The lattice parameter a and band gap given below for 19 crystals of space group I-4 were obtained from r2SCAN+D3(BJ) calculations performed with the unnamed plane-wave code. The mean atomic mass is fixed by the chemical formula and is therefore not a result of the calculations.

```
crystal     a (Å)  band gap (eV)  mean atomic mass (u)
Mg2SiGeN4    4.62            4.1                 25.67
Ca2SiGeN4    5.32            4.4                 29.61
Al2GaInN4    4.55            2.6                 36.82
Sc2TaVO8     4.92            2.8                 37.48
Sr2SiGeN4    5.53            4.1                 41.50
ZrHfSiGeO8   4.79            4.9                 41.54
NbPS4        5.52            0.0                 42.02
ZrHfNbVO8    4.99            0.8                 45.13
ZrHf2TiO8    5.01            3.9                 52.01
Ba2SiGeN4    5.67            2.8                 53.93
NbSbS4       5.53            0.6                 57.15
BeCdSn2P4    5.61            1.2                 60.34
CuAu2PS4     5.51            0.6                 77.09
InAgGeSe4    5.78            1.4                 87.31
GaInAg2Se4   6.05            0.6                 89.52
BeCu2GeTe4   5.89            0.2                 89.89
MgZnCd2Te4   6.38            1.8                103.11
LiIn2AgTe4   6.46            1.3                106.86
Ga2CdTe4     6.16            1.6                108.89
```

Across the table, the lattice parameter a is largest for LiIn2AgTe4 (6.46 Å) and smallest for Al2GaInN4 (4.55 Å). In most cases, a crystal whose lattice parameter a is larger also has a mean atomic mass that is higher. A comparison of Ca2SiGeN4 and ZrHfSiGeO8 runs against this tendency. Ca2SiGeN4 has the larger lattice parameter a of the two (5.32 Å against 4.79 Å), while its mean atomic mass (29.61 u) is lower than that of ZrHfSiGeO8 (41.54 u). A mean lattice parameter a of 6.22 Å is found for the 4 crystals that contain tellurium, and a mean of 5.29 Å for all others. In the series Mg2SiGeN4 4.62 Å, Ca2SiGeN4 5.32 Å, Sr2SiGeN4 5.53 Å, Ba2SiGeN4 5.67 Å, only one element is replaced by the next heavier member of its group, and the lattice parameter a grows with every substitution.